### Crystals that contain oxygen: calculated formation energy and band gap

The following values of formation energy and band gap were obtained from PBEsol calculations in Quantum ESPRESSO for 8 crystals that contain oxygen. The mean atomic mass is not a result of the calculations, but follows directly from the formula.

```
crystal              formation energy (eV/atom)  mean atomic mass (u)  band gap (eV)
SiO2 (P3_121)                           -2.8765                 20.03            5.7
LiTiO2 (P4/mmm)                         -2.7283                 21.70            0.0
MgCuO2 (P-6m2)                          -1.6111                 29.96            0.0
TiNbV2O8 (Cmm2)                         -2.6936                 30.89            0.0
ZrGe3O8 (I-42m)                         -2.0494                 36.43            1.9
Li2TaNbO6 (C2/m)                        -2.6619                 38.37            3.7
Cu8Se3O (F-43m)                          0.1492                 63.44            1.2
K3Re2Br10O (I4/mmm)                     -1.1051                 81.55            0.0
```

The formation energy ranges from -2.8765 eV/atom for SiO2 to 0.1492 eV/atom for Cu8Se3O. On the whole, a higher formation energy goes together with a higher mean atomic mass in this table. An exception is found in MgCuO2 and Li2TaNbO6: although the formation energy of MgCuO2 is higher (-1.6111 eV/atom against -2.6619 eV/atom), its mean atomic mass is lower than that of Li2TaNbO6 (29.96 u against 38.37 u).